The following table gives calculated values of maximum atomic spin moments for 10 crystals of two elements. The calculations were carried out in SIESTA at the LDA level. The mean atomic mass in the table is not a result of the calculations but follows directly from the chemical formula.

```
crystal    structure  mean atomic mass (u)  max. spin moment of an atom (μB)
AgIr          P4/mmm                 150.0                              0.00
CoW        CsCl type                 121.4                              0.69
HfCo2    cubic Laves                  98.8                              0.00
VSe2       CdI2 type                  69.6                              0.33
TiCo       CsCl type                  53.4                              0.00
MnSi        P6_3/mmc                  41.5                              1.23
Cr2S3            R-3                  40.0                              2.35
CrS2           I-42d                  38.7                              1.68
Cr2O3           R-3c                  30.4                              2.28
VO2         I4_1/amd                  27.6                              0.94
```

If only the 3 crystals that contain chromium are considered, the average maximum atomic spin moment is 2.10 μB, whereas the other crystals give an average of 0.46 μB. As a rule, though not without exceptions, the crystals with a larger maximum atomic spin moment are those with a lower mean atomic mass. One pair that departs from this trend is CoW and TiCo. Although the maximum atomic spin moment of CoW is larger (0.69 μB compared with 0.00 μB), its mean atomic mass of 121.4 u is higher than the 53.4 u found for TiCo. The same kind of deviation also occurs for Cr2S3 relative to VO2, where a larger maximum atomic spin moment (2.35 μB versus 0.94 μB) is accompanied by a mean atomic mass that is higher (40.0 u versus 27.6 u).